Calculated estimated Vickers hardness, bulk modulus and density of crystals of space group Cm

Each of the 6 crystals of space group Cm below appears with its estimated Vickers hardness, bulk modulus and density. The values come from calculations with SevenNet-0 in SevenNet 0.13.0.

```
crystal,estimated Vickers hardness (GPa),bulk modulus (GPa),density (g/cm³)
AlGa5Sb5P,2.7,44.87,4.9
GaIn5As5P,3.0,46.30,5.2
Al2In3BAs6,3.4,56.82,4.9
AlIn3BP5,3.9,71.16,4.1
Al5Ga3SbP7,4.7,76.31,3.3
Si7Ge4Sn,4.7,68.99,3.7
```

The bulk modulus ranges from 44.87 GPa for AlGa5Sb5P to 76.31 GPa for Al5Ga3SbP7. Crystals with a higher estimated Vickers hardness tend to have a higher bulk modulus as well. Si7Ge4Sn and AlIn3BP5 run against this trend: Si7Ge4Sn has the higher estimated Vickers hardness (4.7 GPa against 3.9 GPa), yet its bulk modulus is lower, 68.99 GPa against 71.16 GPa.